Table of densities of states near the Fermi level for crystals of space group Pnma

Below are the densities of states near the Fermi level of 9 crystals of space group Pnma. The values come from AM05 calculations done in SIESTA, not from measurement. Before these calculations, the structures had been relaxed with PBEsol. Unlike the other columns, the mean atomic mass is simply worked out from the formula.

```
crystal	DOS within 0.2 eV of the Fermi level (states/eV per atom)	mean atomic mass (u)
ZrSi	0.3	59.65
FeAs	0.8	65.38
MnAs	0.6	64.93
RhGe	0.5	87.77
FeP	0.5	43.41
AlNi	0.4	42.84
HfSi	0.2	103.29
NiSi	0.3	43.39
NiGe	0.3	65.66
```

In this table, the mean atomic mass and the density of states near the Fermi level show no clear relation. The density of states near the Fermi level ranges from 0.2 states/eV per atom for HfSi to 0.8 states/eV per atom for FeAs.

Although the mean atomic mass of FeAs (65.38 u) is close to that of NiGe (65.66 u), their density of states near the Fermi level differs clearly, 0.8 states/eV per atom for FeAs and 0.3 states/eV per atom for NiGe. Splitting the table helps here: 3 crystals contain silicon, with a mean density of states near the Fermi level of 0.3 states/eV per atom, while the other crystals average 0.5 states/eV per atom.